With EAM in LAMMPS, the mean nearest-neighbour distance and density were calculated for 10 crystals that contain platinum, and the table collects the results. No calculation is needed for the mean atomic mass, which follows from the formula.

```
crystal              mean atomic mass (u)  mean nearest-neighbour distance (Å)  density (g/cm³)
NiPtW2 (Pmmm)                      155.36                               2.7040             17.0
NiCu2Pt (P4/mmm)                    95.22                               2.5236             13.5
PtW3 (Pm-3n)                       186.65                               2.6243             18.7
PdPt2 (P6_3/mmc)                   165.53                               2.6090             17.9
Fe3CoNi5Pt3 (Pmmm)                  92.10                               2.5085             12.9
Pd5Pt3 (Cmm2)                      139.67                               2.7345             15.8
FeCoPt2 (R3m)                      126.23                               2.5552             16.0
Ni5Pt (P2/m)                        81.42                               2.4785             12.0
Al4CoNi2Pt (I4/mmm)                 59.92                               2.5990              7.4
Au5Pt (C2/m)                       196.66                               2.8418             18.5
```

Crystals with a larger mean nearest-neighbour distance tend to have a higher mean atomic mass as well. An exception is Pd5Pt3: its mean nearest-neighbour distance is larger than that of PtW3 (2.7345 Å against 2.6243 Å), yet its mean atomic mass is lower (139.67 u against 186.65 u).

The mean nearest-neighbour distance hardly separates PdPt2 from Al4CoNi2Pt, at 2.6090 Å and 2.5990 Å, while the mean atomic mass does, at 165.53 u and 59.92 u. No crystal in the table exceeds the mean nearest-neighbour distance of Au5Pt (2.8418 Å), and none falls below that of Ni5Pt (2.4785 Å).